Listed here are 11 single layers with their in-plane Young's modulus and ionisation energy. All values were calculated with PBE in VASP 6.6.1.

| crystal | in-plane Young's modulus (N/m) | ionisation energy (eV) |
|---|---|---|
| ZnH2O2 | 47.8 | 3.972 |
| GeSe2 | 49.6 | 4.937 |
| PtSnTe4 | 51.9 | 4.785 |
| GaInSe2 | 53.6 | 5.797 |
| Y2Te3 | 54.0 | 5.811 |
| MgH2O2 | 66.5 | 4.519 |
| HfSe2 | 66.7 | 5.569 |
| VSeS | 83.1 | 5.692 |
| HfIN | 145.4 | 5.054 |
| WO2 | 231.0 | 6.391 |
| BN | 275.2 | 5.818 |

- On the whole, the in-plane Young's modulus follows the ionisation energy, with a higher ionisation energy usually accompanied by a higher in-plane Young's modulus.
- For Y2Te3 and HfIN, the tendency is reversed. Although Y2Te3 has the higher ionisation energy (5.811 eV against 5.054 eV), its in-plane Young's modulus of 54.0 N/m is lower than that of HfIN, 145.4 N/m.
- The ionisation energy ranges from 3.972 eV for ZnH2O2 to 6.391 eV for WO2.
- Although the ionisation energy of GaInSe2 (5.797 eV) is close to that of BN (5.818 eV), their in-plane Young's modulus differs clearly, at 53.6 N/m and 275.2 N/m.